**Computed defect formation energy and maximum gap near the Fermi level for point defects in crystals that contain chlorine**

For this sheet I ran rev-vdW-DF2 calculations in VASP on 13 point defects in crystals that contain chlorine. The table gives the resulting defect formation energy and maximum gap near the Fermi level.

| crystal | crystal structure | defect | defect formation energy (eV) | max. gap near the Fermi level (eV) |
|---|---|---|---|---|
| NiSnCl2O2 | Pmm2 | O vacancy (site 2 of 2), cell of 23 atoms | 3.5 | 0.29 |
| Ag2ReCl6 | R-3 | Ag vacancy, cell of 35 atoms | 0.3 | 0.38 |
| CrClO | Pmmn | O vacancy, cell of 23 atoms | 5.0 | 0.50 |
| ReNCl4 | I4 | O interstitial, cell of 25 atoms | 0.1 | 0.72 |
| CrCl3 | R-3 | Cr vacancy, cell of 31 atoms | −0.2 | 1.20 |
| BiClO | P4/nmm | O vacancy, cell of 23 atoms | 4.1 | 1.61 |
| BiSCl | Pnma | Ar interstitial, cell of 25 atoms | 1.8 | 1.77 |
| Tl4CdCl4O | I4/mmm | H interstitial, cell of 31 atoms | 0.7 | 2.35 |
| Mg3ICl5 | P31m | Cl interstitial, cell of 28 atoms | 1.5 | 3.58 |
| Zn3CdCl8 | R-3m | Cd-on-Zn antisite, cell of 24 atoms | 0.1 | 3.68 |
| ScAlCl6 | R3 | Cl vacancy (site 2 of 2), cell of 31 atoms | 4.1 | 3.79 |
| BeCl2 | Ibam | Be interstitial, cell of 31 atoms | 2.7 | 4.00 |
| MgCl2 | CdI2 type | Mg vacancy, cell of 26 atoms | 1.7 | 5.33 |

The maximum gap near the Fermi level and the defect formation energy do not appear to be related in any clear way here. Among these crystals, the maximum gap near the Fermi level of the Mg vacancy in MgCl2 is largest, at 5.33 eV, while that of the O vacancy in NiSnCl2O2 is smallest, at 0.29 eV. The mean maximum gap near the Fermi level is 1.19 eV among the 4 crystals that contain oxygen and 2.72 eV among the others. I treat the defects as neutral and take the pure elements as the source and sink of exchanged atoms.